### A survey of density and longitudinal speed of sound in crystals of space group Pm that contain selenium

All entries in the table below, the density and longitudinal speed of sound of 10 crystals of space group Pm that contain selenium, are results of calculations with PBEsol performed in VASP.

| crystal | density (g/cm³) | longitudinal speed of sound (km/s) |
|---|---|---|
| Al2In2SeS3 | 4.29 | 3.76 |
| Ba2SeSO6 | 4.86 | 4.28 |
| Zn4TeSeS2 | 4.99 | 4.58 |
| MgZnCd2Se4 | 5.00 | 3.90 |
| Zn4TeSe2S | 5.25 | 4.35 |
| Cd4TeSeS2 | 5.37 | 3.67 |
| In4SeS3 | 5.55 | 3.29 |
| Cd4TeSe2S | 5.55 | 3.55 |
| AlGaIn2Se4 | 5.60 | 3.36 |
| Ag6AsPSe8 | 6.05 | 3.12 |

- The density spans a range from 4.29 g/cm³ for Al2In2SeS3 to 6.05 g/cm³ for Ag6AsPSe8.
- As a rule, crystals with a higher longitudinal speed of sound tend to have a lower density, though the tendency is not strict.
- The tendency breaks down for Zn4TeSe2S and Al2In2SeS3: Zn4TeSe2S has the higher longitudinal speed of sound of the two (4.35 km/s against 3.76 km/s), yet its density (5.25 g/cm³) is higher than that of Al2In2SeS3 (4.29 g/cm³).
- Averaged over the 7 crystals that contain sulfur, the density is 5.12 g/cm³, compared with 5.55 g/cm³ for the remaining ones.